Here are 9 point defects in crystals that contain hafnium with their maximum shift of a host atom and outward shift of the neighbours. Every value was computed with PET-OMat-S, and the runs were done in UPET.

```
crystal    crystal structure                                                      defect  max. shift of a host atom (Å)  mean outward shift of neighbours (Å)
Hf2CN                  P-3m1                           N-on-C antisite, cell of 36 atoms                            0.0                                  0.00
HfN                rock salt                                 N vacancy, cell of 31 atoms                            0.0                                  0.01
ZrHfCN                P4/mmm                                 N vacancy, cell of 31 atoms                            0.1                                  0.07
Zr4HfC2N3                 Cm                   N vacancy (site 3 of 3), cell of 29 atoms                            0.1                                  0.07
HfTiO4                 I-4m2                         Hf-on-Ti antisite, cell of 30 atoms                            0.1                                  0.08
Hf6NiSb2               P-62m                                Sb vacancy, cell of 26 atoms                            0.1                                 −0.05
HfTi4N5                 C2/m                  Ti vacancy (site 2 of 2), cell of 29 atoms                            0.1                                  0.09
ZrHf2S6                    –  S vacancy (next to 2 Hf and 1 Zr), sheet, cell of 26 atoms                            0.3                                  0.30
HfPdBi                  I4mm                         Bi-on-Hf antisite, cell of 27 atoms                            0.3                                  0.33
```

- The largest outward shift of the neighbours belongs to the Bi-on-Hf antisite in HfPdBi and the smallest outward shift of the neighbours to the Sb vacancy in Hf6NiSb2, with 0.33 Å and −0.05 Å respectively.
- Sorting the table by outward shift of the neighbours shows that the maximum shift of a host atom mostly increases along with it, in the sense that a larger outward shift of the neighbours tends to go with a larger maximum shift of a host atom.
- An exception to this trend shows up with the N vacancy in HfN and the Sb vacancy in Hf6NiSb2. Although the N vacancy in HfN has the larger outward shift of the neighbours of the two (0.01 Å against −0.05 Å), its maximum shift of a host atom is smaller, at 0.0 Å against 0.1 Å.
- For the 5 entries that contain nitrogen, the mean outward shift of the neighbours comes to 0.05 Å, while the remaining crystals average 0.17 Å.